The minimum optical phonon frequency, elastic constant C12 and shear modulus of crystals that contain chlorine

Listed below are 12 crystals that contain chlorine with their minimum optical phonon frequency, elastic constant C12 and shear modulus, each worked out in UPET 0.3.1 with PET-OMat-S+D3(BJ).

```
crystal	min. optical phonon at Γ (cm⁻¹)	C12 (GPa)	shear modulus (GPa)
LaClO (P4/nmm)	112.05	52.2	35
Li2HCl (R-3m)	225.78	28.6	24
NiICl (R3m)	111.07	34.3	23
LaNbN2Cl2 (R3m)	104.09	75.6	15
Mg2BrCl3 (P3m1)	31.79	22.8	14
Zn2BrCl3 (P3m1)	24.69	32.0	12
Zn3CdCl8 (R-3m)	49.59	27.3	11
Mg2AsCl (R3m)	62.14	43.7	9
Cs2SnPbCl6 (P4/m)	-67.72	18.3	9
LuScCl6 (R3)	64.88	17.7	8
Cs2BrCl (R-3m)	46.26	7.0	6
LiAgCl2 (R3m)	29.93	22.6	4
```

On the whole, crystals with a higher shear modulus also have a higher elastic constant C12, though not every pair follows this. Mg2BrCl3 goes against this: its shear modulus is higher than that of Mg2AsCl (14 GPa against 9 GPa), yet its elastic constant C12 is lower (22.8 GPa against 43.7 GPa). Looking down the shear modulus column, the largest value belongs to LaClO (35 GPa) and the smallest to LiAgCl2 (4 GPa). If you see a negative frequency in this phonon table, read it as an imaginary frequency. It means the structure cannot stay stable in this form.